Table of mean nearest-neighbour distance, density and formation energy for crystals of space group I4/mmm that contain phosphorus

Using SevenNet 0.13.0 with SevenNet-0, we calculated the mean nearest-neighbour distance, density and formation energy for 10 crystals of space group I4/mmm that contain phosphorus. The table shows what came out.

| crystal | mean nearest-neighbour distance (Å) | density (g/cm³) | formation energy (eV/atom) |
|---|---|---|---|
| BaMnSbP | 2.794 | 5.573 | -0.655 |
| BaNi2P2 | 2.477 | 5.698 | -0.804 |
| SrFe2P2 | 2.403 | 5.213 | -0.882 |
| BaFe2P2 | 2.435 | 5.724 | -0.890 |
| BaRu2P2 | 2.559 | 6.550 | -0.967 |
| Ti2Ta2P3N | 2.307 | 8.091 | -0.993 |
| LaCo2P2 | 2.401 | 6.616 | -1.031 |
| LaRu2P2 | 2.522 | 7.484 | -1.071 |
| Ti2Ta2PN3 | 2.195 | 9.528 | -1.094 |
| Mg2ScPO2 | 2.188 | 3.084 | -2.103 |

Crystals with a larger mean nearest-neighbour distance mostly have a higher formation energy as well. LaRu2P2 and SrFe2P2 go against this. Although LaRu2P2 has the larger mean nearest-neighbour distance of the two, 2.522 Å against 2.403 Å, its formation energy is lower, -1.071 eV/atom against -0.882 eV/atom.